# Crystals of space group P3m1: transverse speed of sound, estimated Vickers hardness and Poisson's ratio

Below are the transverse speed of sound, estimated Vickers hardness and Poisson's ratio of 12 crystals of space group P3m1, each calculated with PET-OMAD-S using UPET.

| crystal | transverse speed of sound (km/s) | estimated Vickers hardness (GPa) | Poisson's ratio |
|---|---|---|---|
| AlIn2Sb3 | 2.12 | 3.58 | 0.2794 |
| Ga2In4As3N3 | 2.02 | 3.77 | 0.3592 |
| Si3GeSn2 | 2.52 | 4.26 | 0.2971 |
| Al3Ga2BSb6 | 2.42 | 4.36 | 0.2713 |
| AlGaIn2As4 | 2.38 | 4.37 | 0.2888 |
| GaInAs2 | 2.32 | 4.43 | 0.2847 |
| Al2Ga4Sb3P3 | 2.57 | 4.50 | 0.2875 |
| Ga2SbP | 2.50 | 4.75 | 0.2795 |
| AlGaPN | 3.57 | 7.34 | 0.3068 |
| Al5GaPN5 | 4.86 | 12.80 | 0.2776 |
| AlB3P4 | 5.47 | 12.83 | 0.2276 |
| B8P7N | 7.06 | 22.99 | 0.1664 |

The estimated Vickers hardness is highest for B8P7N and lowest for AlIn2Sb3, at 22.99 GPa and 3.58 GPa respectively. I see a tendency for a higher estimated Vickers hardness to go with a higher transverse speed of sound. It is not without exceptions.

Compare GaInAs2 with Si3GeSn2: GaInAs2 has the higher estimated Vickers hardness (4.43 GPa versus 4.26 GPa), but a transverse speed of sound (2.32 km/s) that is lower than that of Si3GeSn2 (2.52 km/s). Averaged over the 3 crystals that contain boron, the estimated Vickers hardness is 13.39 GPa, against 5.53 GPa for the rest.